# Minimum direct gap, electron affinity and ionisation energy of films with (010) faces that contain nitrogen

Here we compare 12 films with (010) faces that contain nitrogen by their minimum direct gap, electron affinity and ionisation energy. Every value comes from a PBEsol calculation in SIESTA 5.4.2. The structures come from an earlier relaxation with PBE.

| crystal | crystal structure | film | minimum direct gap (eV) | electron affinity (eV) | ionisation energy (eV) |
|---|---|---|---|---|---|
| ScInN2(010) | C2/m | 6.5 Å | 0.38 | 3.82 | 4.20 |
| YInB2N4(010) | Cm | 7.2 Å | 1.16 | 3.08 | 4.21 |
| YSc2N3(010) | Immm | 4.7 Å | 0.43 | 2.50 | 2.93 |
| Sc2GaN3(010) | Immm | 4.5 Å | 1.39 | 2.69 | 3.96 |
| Si2GeN4(010) | P2_1/m | 7.5 Å | 0.86 | 4.89 | 5.76 |
| YScInN3(010) | Imm2 | 9.5 Å | 1.34 | 2.58 | 3.77 |
| AlBN2(010) | Cm | 8.2 Å | 2.14 | 2.72 | 4.78 |
| Si2N2O(010) | Cmc2_1 | 5.5 Å | 2.69 | 3.84 | 6.40 |
| Ge2SiN4(010) | P2_1/m | 6.1 Å | 1.26 | 4.82 | 6.08 |
| Sc2AlInN4(010) | C2/m | 7.9 Å | 0.66 | 3.28 | 3.90 |
| Lu2YN3(010) | Immm | 4.8 Å | 0.39 | 2.31 | 2.70 |
| YSc2AlN4(010) | C2/m | 8.0 Å | 0.93 | 2.27 | 3.16 |

The highest ionisation energy belongs to Si2N2O(010) (6.40 eV) and the lowest to Lu2YN3(010) (2.70 eV). Where the ionisation energy is higher, the electron affinity tends to be larger too. With an ionisation energy of 4.78 eV, AlBN2(010) outranks ScInN2(010) at 4.20 eV. Its electron affinity, however, comes out smaller: 2.72 eV for AlBN2(010) against 3.82 eV for ScInN2(010). Among the crystals, 3 contain silicon. Their mean ionisation energy is 6.08 eV, against 3.73 eV for all the others.